**Gap between filled and empty levels and maximum atomic spin moment of tellurium-doped crystals**

For 13 tellurium-doped crystals, the gap between filled and empty levels and maximum atomic spin moment were computed at the PBE+D3(BJ) level with VASP 6.6.1. The results are collected in the table.

```
crystal    crystal structure                                                                defect  gap between filled and empty levels (eV)  max. spin moment of an atom (μB)
SnPb2I6                P-3m1                                            Te-doped, cell of 36 atoms                                     0.000                             0.230
MgBr2              CdI2 type  Te-doped, −0.5% biaxial strain in the (0001) plane, cell of 27 atoms                                     0.000                             0.381
SbSBr                   Pnma                                            Te-doped, cell of 24 atoms                                     0.000                             0.332
CdI2                  P6_3mc                                            Te-doped, cell of 24 atoms                                     0.000                             0.298
SbSeI                   Pnma                                            Te-doped, cell of 24 atoms                                     0.029                             0.310
SbSI                    Pnma                                            Te-doped, cell of 24 atoms                                     0.033                             0.337
CdHgI4                 P-4m2                                            Te-doped, cell of 24 atoms                                     0.169                             0.395
SbBr3                   C2/m                                            Te-doped, cell of 32 atoms                                     0.198                             0.407
MgCdI2Br2               Pmm2                                            Te-doped, cell of 24 atoms                                     0.265                             0.434
SiPBr                   Ima2                                            Te-doped, cell of 30 atoms                                     0.284                             0.212
ZrHfBr8                   P2                                            Te-doped, cell of 40 atoms                                     0.335                             0.433
ScCl3                    R-3  Te-doped, +1.5% biaxial strain in the (0001) plane, cell of 32 atoms                                     0.764                             0.445
ZrHfCl8                   P2                                            Te-doped, cell of 30 atoms                                     0.778                             0.438
```

The maximum atomic spin moment of Te-doped ZrHfBr8 (0.433 μB) is nearly the same as that of Te-doped ZrHfCl8 (0.438 μB), but the gap between filled and empty levels differs clearly: 0.335 eV against 0.778 eV. Crystals with a larger maximum atomic spin moment tend to have a larger gap between filled and empty levels as well.

An exception is formed by Te-doped MgBr2 and Te-doped SiPBr: the maximum atomic spin moment of Te-doped MgBr2 (0.381 μB) is larger than that of Te-doped SiPBr (0.212 μB), yet its gap between filled and empty levels (0.000 eV) is smaller than that of Te-doped SiPBr (0.284 eV). The mean gap between filled and empty levels amounts to 0.083 eV among the 6 crystals that contain iodine and to 0.337 eV among the rest.